## Crystals that contain titanium: density and mean nearest-neighbour distance

Below are the calculated density and mean nearest-neighbour distance of 12 crystals that contain titanium. The calculations used CHGNet 0.3.0 as implemented in the chgnet package. The mean atomic mass in the table comes from the formula of each crystal rather than from the calculations.

```
crystal             density (g/cm³)  mean atomic mass (u)  mean nearest-neighbour distance (Å)
Ba3Ti2PbO9 (Amm2)              6.63                    57                                 2.14
SrTi2PbO6 (P4/mmm)             6.51                    49                                 2.14
Ti3NbN4 (I4/mmm)               6.10                    37                                 2.13
TiB (Pnma)                     4.54                    29                                 2.04
YTi4Cu3O12 (Im-3)              5.27                    33                                 2.01
Ti2BC (P2_1/m)                 4.65                    30                                 2.01
Ti2Sn3O10 (Cmmm)               5.72                    41                                 2.00
TiNbO4 (Cmmm)                  4.93                    34                                 2.00
TiIrO4 (Cmmm)                  7.65                    51                                 2.00
ZrHfTi2O8 (P-1)                5.79                    41                                 1.99
ZrTiO4 (P4/nbm)                5.15                    34                                 1.93
TiMnO3 (R3c)                   4.52                    30                                 1.93
```

Of all the entries, TiIrO4 reaches the highest density and TiMnO3 the lowest, with 7.65 g/cm³ and 4.52 g/cm³ respectively. On the whole, mean atomic mass and density rise together in this table: where the mean atomic mass is higher, the density is mostly higher too. A departure from this pattern is seen for Ti2Sn3O10 and Ti3NbN4. Their mean atomic masses are 41 u and 37 u, so Ti2Sn3O10 has the higher mean atomic mass, but the densities are 5.72 g/cm³ and 6.10 g/cm³, so the density of Ti2Sn3O10 is lower. Each atom in Ti2Sn3O10 occupies more volume than in Ti3NbN4, 11.836 Å³ against 9.960 Å³. Since density is the mean atomic mass divided by this volume, the larger volume makes Ti2Sn3O10 the less dense of the two despite its heavier atoms.